Crystals of space group I4/mmm that contain oxygen: band gaps

None of the values below were measured. The band gaps of these 10 crystals of space group I4/mmm that contain oxygen were calculated with PBE in VASP. The atoms sit where a prior relaxation with LDA placed them. No calculation was needed for the mean atomic mass, which the formula determines.

| crystal | band gap (eV) | mean atomic mass (u) |
|---|---|---|
| Ba2GaInO4F2 | 1.6 | 56 |
| Ta2O5 | 1.7 | 63 |
| Ba2CaZr4PbO12 | 3.5 | 54 |
| TiO2 | 1.6 | 27 |
| Ba2Cu3Cl2O4 | 0.0 | 55 |
| GeO2 | 2.6 | 35 |
| Na2Ta2S5O | 0.0 | 58 |
| Ba4Hf2TiPbO12 | 2.2 | 68 |
| Ba2GaFeO4F2 | 0.0 | 50 |
| Ba2ScGaO4F2 | 3.7 | 49 |

With a mean atomic mass of 54 u against 55 u, Ba2CaZr4PbO12 and Ba2Cu3Cl2O4 are close in that respect. Their band gaps are not, at 3.5 eV and 0.0 eV. No clear pattern links mean atomic mass and band gap among these crystals.